This table gives calculated values of the distance to the site's neighbours and change in volume per atom for 14 bismuth-doped crystals that contain germanium. The calculations used PBEsol as implemented in VASP.

```
crystal	crystal structure	defect	mean distance to neighbours (Å)	change in volume (%)
SiGe3O8	Cmmm	Bi-doped, cell of 24 atoms	2.1325	7.735
ZrGe3O8	Immm	Bi-doped, cell of 24 atoms	2.1578	6.628
Si3GeO8	Immm	Bi-doped, cell of 48 atoms	2.0990	4.070
Mg2GeSnO6	R3	Bi-doped, cell of 40 atoms	2.2124	4.031
ZnGeN2	R3m	Bi-doped, cell of 28 atoms	2.3054	3.740
Si3Ge2C	P3m1	Bi-doped, cell of 24 atoms	2.5758	3.426
SiGe2Pb	P-4m2	Bi-doped, cell of 32 atoms	2.7880	3.261
LiTaGeO5	C2/c	Bi-doped, cell of 32 atoms	2.1019	3.036
Si4Ge	Imm2	Bi-doped, cell of 30 atoms	2.6595	1.891
Si7Ge	Amm2	Bi-doped, cell of 32 atoms	2.6362	1.747
GeSb2Te2Se2	R-3m	Bi-doped, cell of 28 atoms	3.0267	1.429
Si3Ge2Sn	P3m1	Bi-doped, +1% biaxial strain in the (0001) plane, cell of 24 atoms	2.6804	1.217
Si3Ge3Sn2	P3m1	Bi-doped, cell of 32 atoms	2.6843	1.048
SiGe3	R-3m	Bi-doped, +1% biaxial strain in the (0001) plane, cell of 32 atoms	2.7062	1.036
```

- Crystals with a larger distance to the site's neighbours tend to have a smaller change in volume per atom.
- The trend does not hold everywhere. Compared with Bi-doped LiTaGeO5, Bi-doped Mg2GeSnO6 has a larger distance to the site's neighbours (2.2124 Å against 2.1019 Å), but its change in volume per atom is larger (4.031 % against 3.036 %).
- The distance to the site's neighbours ranges from 2.0990 Å for Bi-doped Si3GeO8 to 3.0267 Å for Bi-doped GeSb2Te2Se2.